Crystals of space group Pn-3m that contain oxygen: density and lattice parameter a

We now look at 6 crystals of space group Pn-3m that contain oxygen. Their density and lattice parameter a, as given below, come from PBEsol calculations carried out in GPAW 26.7.0. We should keep in mind that the mean atomic mass comes from the formula alone, not from the calculations.

```
crystal  mean atomic mass (u)  density (g/cm³)  a (Å)
Hg2O                      139           10.182   5.14
In2O                       82            6.478   5.01
Li2O                       10            1.335   4.20
Ag2O                       77            7.371   4.71
Na2O                       21            1.637   5.01
Cu2O                       48            6.196   4.25
```

For the lattice parameter a, the two extremes are Hg2O, at 5.14 Å, and Li2O, at 4.20 Å. There is a general tendency for the mean atomic mass to be higher in crystals whose lattice parameter a is larger. An exception appears with Na2O and Ag2O. The mean atomic mass of Na2O is lower (21 u, against 77 u for Ag2O), even though Na2O has the larger lattice parameter a (5.01 Å, against 4.71 Å).